**Density of states near the Fermi level and maximum shift of a host atom computed for point defects in crystals that contain ruthenium**

For 9 point defects in crystals that contain ruthenium, the density of states near the Fermi level and maximum shift of a host atom were calculated with LDA in VASP 6.6.1 and collected in the table below.

| crystal | crystal structure | defect | DOS within 0.4 eV of the Fermi level (states/eV per atom) | max. shift of a host atom (Å) |
|---|---|---|---|---|
| Ru2B3 | P6_3/mmc | Ru-on-B antisite (6-fold site), cell of 40 atoms | 0.4 | 0.18 |
| SrRuO3 | Cmcm | O vacancy (5-fold site), cell of 29 atoms | 0.6 | 0.12 |
| Al6NiRu | P-6m2 | Ni-on-Al antisite (next to 7 Al, 1 Ni and 3 Ru), cell of 32 atoms | 0.3 | 0.29 |
| CoIrRu | P3m1 | Ru-on-Co antisite, cell of 27 atoms | 1.3 | 0.04 |
| AlRu3 | Fm-3m | Al vacancy, cell of 31 atoms | 1.2 | 0.09 |
| NiRu | R-3m | Ru vacancy, cell of 31 atoms | 1.4 | 0.07 |
| Ti2TaRu3 | P4/mmm | Ru-on-Ti antisite, cell of 24 atoms | 0.7 | 0.20 |
| Ti2NiRuSi2 | R-3m | Si-on-Ni antisite, cell of 24 atoms | 0.5 | 0.16 |
| TaNbRu6 | P4/mmm | Ru-on-Ta antisite, cell of 32 atoms | 1.0 | 0.06 |

The maximum shift of a host atom ranged from 0.04 Å for the Ru-on-Co antisite in CoIrRu to 0.29 Å for the Ni-on-Al antisite in Al6NiRu. The crystals with the higher density of states near the Fermi level generally had the smaller maximum shift of a host atom. Not every crystal followed this tendency. The Ru-on-Ti antisite in Ti2TaRu3, with a density of states near the Fermi level of 0.7 states/eV per atom, had a higher density of states near the Fermi level than the Si-on-Ni antisite in Ti2NiRuSi2 (0.5 states/eV per atom), yet its maximum shift of a host atom of 0.20 Å was larger than the 0.16 Å of the Si-on-Ni antisite in Ti2NiRuSi2.